## A look at Debye temperature and shear modulus in crystals that contain aluminium

Collected below are 9 crystals that contain aluminium and their Debye temperature and shear modulus, each value the result of a PET-OMAD-S calculation in UPET.

| crystal | structure | elastic Debye temperature (K) | shear modulus (GPa) |
|---|---|---|---|
| Al4Ga2Sb3As3 | Cm | 294.37 | 31 |
| TaNb2Al2W3 | C2 | 349.75 | 88 |
| ZrAl | P4/mmm | 397.58 | 53 |
| Al4GaInP6 | C222 | 427.18 | 40 |
| AlF3 | R-3c | 620.94 | 58 |
| YAl4N5 | I4/m | 871.42 | 145 |
| Sc4Al3GaN8 | Pm | 875.65 | 151 |
| Sc2Al3GaN6 | P-1 | 903.24 | 160 |
| Al5GaN6 | C2/m | 1042.61 | 197 |

- Al5GaN6 tops the list for Debye temperature with 1042.61 K, while Al4Ga2Sb3As3 comes last with 294.37 K.
- By and large, the higher the shear modulus, the higher the Debye temperature.
- TaNb2Al2W3 and Al4GaInP6 go against this tendency. TaNb2Al2W3 has the higher shear modulus (88 GPa against 40 GPa), yet its Debye temperature is lower than that of Al4GaInP6: 349.75 K compared with 427.18 K.
- The 4 crystals that contain nitrogen have a mean Debye temperature of 923.23 K, the others one of 417.96 K.